# Films that contain carbon: calculated band gap and electron affinity

The table below summarises the band gap and electron affinity of 6 films that contain carbon. All values were obtained from r2SCAN calculations performed in VASP.

| crystal | crystal structure | film | band gap (eV) | electron affinity (eV) |
|---|---|---|---|---|
| Na5LiC6(010) | Imm2 | 6.1 Å | 3.9 | 0.95 |
| SnC(110) | zinc blende | 7.1 Å, H-capped | 2.4 | 2.30 |
| YCN(010) | C2/m | 9.3 Å | 0.5 | 2.36 |
| ZrSiC2(10-10) | P6_3mc | 8.5 Å | 0.2 | 2.78 |
| SiC(110) | zinc blende | 7.7 Å, H-capped | 2.4 | 2.84 |
| MgC2(001) | I4/mmm | 14.1 Å | 2.5 | 4.55 |

The largest band gap in the table belongs to Na5LiC6(010) (3.9 eV), and the smallest to ZrSiC2(10-10) (0.2 eV). The data provide no clear evidence of a correlation between the band gap and the electron affinity.